Using UPET and the PET-MAD-S 1.6 method, we computed the elastic constant C13, elastic constant C11 and elastic constant C33 for 15 crystals that contain nitrogen, and the table gathers them in one place. One column is different in kind: the mean atomic mass is simply worked out from the formula of each crystal.

| crystal | structure | C13 (GPa) | C11 (GPa) | mean atomic mass (u) | C33 (GPa) |
|---|---|---|---|---|---|
| HfMoN2 | P-3m1 | 237.73 | 386.91 | 75.61 | 550.4 |
| NbN | I4_1md | 141.99 | 643.85 | 53.46 | 542.3 |
| ZrMoN2 | P-3m1 | 222.73 | 379.46 | 53.80 | 531.3 |
| TiMo3CN3 | P3m1 | 155.85 | 429.90 | 48.72 | 523.0 |
| ZrHf5N6 | P-62m | 90.44 | 456.32 | 88.98 | 512.4 |
| V2SiS2N2 | P-6m2 | 83.39 | 400.05 | 31.73 | 374.3 |
| ZrWN | P3m1 | 193.17 | 310.29 | 96.36 | 365.1 |
| YSc2N3 | P4/mmm | 72.67 | 354.86 | 36.81 | 361.5 |
| Al3GaIn2N6 | P3m1 | 101.34 | 306.71 | 38.70 | 355.4 |
| Y2GaInN4 | P4/mmm | 87.28 | 333.03 | 52.30 | 294.4 |
| In7P3N4 | R3m | 57.43 | 156.86 | 68.05 | 186.7 |
| Li2SiN2 | I4/mmm | 35.04 | 63.94 | 14.00 | 149.9 |
| CaMgHN | I-4m2 | 31.33 | 146.44 | 19.85 | 111.1 |
| NaAsNF | R3m | 32.17 | 128.70 | 32.73 | 102.6 |
| Pd2NCl | P4_2 | 33.17 | 13.25 | 65.57 | 48.1 |

There is a general tendency in the table for a higher elastic constant C11 to go along with a higher elastic constant C33. One exception is ZrHf5N6. Its elastic constant C11 of 456.32 GPa is higher than the 386.91 GPa of HfMoN2, but its elastic constant C33, at 512.4 GPa, is lower than that of HfMoN2, at 550.4 GPa. A further exception appears with V2SiS2N2 and ZrMoN2. The elastic constant C11 of V2SiS2N2 is higher, at 400.05 GPa compared with 379.46 GPa for ZrMoN2, but its elastic constant C33, 374.3 GPa, is lower than that of ZrMoN2, which is 531.3 GPa.